The values below are density and volume per atom of 13 crystals that contain cadmium, computed with MACE-MPA-0 as implemented in MACE. Unlike the other columns, the mean atomic mass comes directly from the formula, not from the calculations.

```
crystal                     density (g/cm³)  mean atomic mass (u)  volume per atom (Å³)
Al2Cd3Pt3 (Pmm2)                     11.183                122.05                 18.12
Mn2CdHg (Heusler)                     9.796                105.72                 17.92
Ga2CdBi2 (Cmmm)                       8.055                133.96                 27.62
MnCdO2 (Pmmm)                         6.523                 49.84                 12.69
ZnCd2Hg2Te5 (R3m)                     6.218                132.94                 35.50
SrCaCd4Sb4 (P-3m1)                    5.787                106.44                 30.54
Mg2ZnCdO4 (Imm2)                      5.513                 36.30                 10.93
Ba2ZnCdSe2O2 (Pm)                     5.490                 80.30                 24.29
CdCO3 (R-3c)                          4.780                 34.48                 11.98
Cd4SeS3 (Pmm2)                        4.765                 78.10                 27.22
Cd5SeS4 (Cm)                          4.726                 76.93                 27.03
LiCdH2 (P4/mmm)                       4.116                 30.34                 12.24
RbCdCl3 (cubic perovskite)            3.405                 60.85                 29.67
```

Crystals with a higher mean atomic mass mostly have a larger volume per atom as well, though not without exception. Al2Cd3Pt3 has a higher mean atomic mass than RbCdCl3 (122.05 u against 60.85 u), yet its volume per atom is smaller: 18.12 Å³ against 29.67 Å³. Of all entries, ZnCd2Hg2Te5 has the largest volume per atom, 35.50 Å³, and Mg2ZnCdO4 the smallest, 10.93 Å³. Whether each of these crystals can be made is not shown by calculations of this kind. Some of them exist only on paper.